Below you will find elastic constant C44, density and bulk modulus of 11 crystals that contain zirconium. The numbers come from SevenNet-l3i5 calculations run in SevenNet 0.13.0.

```
crystal    structure  C44 (GPa)  density (g/cm³)  bulk modulus (GPa)
ZrHf2SnS8        R3m         26            5.408               63.31
La2ZrPbO6        R-3         34            6.578               87.07
ZrSnPb2O6        R3m         35            8.070              114.32
Sc2Zr2O7       Fd-3m         51            4.662              158.77
ZrGe2SnO6     P4/mmm         35            5.514              166.24
ZrNbSi2O8      I-4m2         89            4.605              207.65
ZrHfGe2O8        I-4         67            7.017              212.00
ZrAlN2         P-3m1         36            5.563              218.18
ZrAlIr4        F-43m         91           14.690              268.19
ZrMoN2          R-3m         91            7.816              271.00
ZrMoN2         P-6m2        119            7.883              305.46
```

In most cases a higher bulk modulus goes along with a higher elastic constant C44. The trend breaks for ZrAlN2 and ZrNbSi2O8. With 218.18 GPa against 207.65 GPa, the bulk modulus of ZrAlN2 is higher, while its elastic constant C44 of 36 GPa is lower than the 89 GPa of ZrNbSi2O8. Crystals that contain tin (3 of them) average 32 GPa in elastic constant C44, compared with 72 GPa for the remainder.